# Calculated band gap and net spin moment per atom of crystals of space group Pmn2_1 that contain oxygen

Using r2SCAN in VASP, we calculated the band gap and net spin moment per atom of 7 crystals of space group Pmn2_1 that contain oxygen, and the results are collected in the table below. The mean atomic mass in the table is not a calculated result, but follows directly from each formula.

```
crystal    band gap (eV)  net moment per atom (μB)  mean atomic mass (u)
TaVO4                0.0                       0.3                 49.31
VWO4                 0.0                       0.4                 49.80
VWO5                 0.2                       0.1                 44.97
MnHO2                0.3                       1.0                 21.99
LaTi2AlO6            0.5                       0.2                 35.76
FeOF                 1.8                       0.0                 30.28
CrHO2                2.0                       0.8                 21.25
```

Among the 3 crystals that contain vanadium, the mean band gap comes to 0.1 eV, whereas the other crystals average 1.1 eV. The mean atomic mass and the band gap pull in opposite directions for most of these crystals, a higher mean atomic mass generally coming with a smaller band gap. One pair that breaks the pattern is LaTi2AlO6 and MnHO2. Although LaTi2AlO6 has a higher mean atomic mass (35.76 u, compared with 21.99 u for MnHO2), its band gap is larger (0.5 eV, compared with 0.3 eV).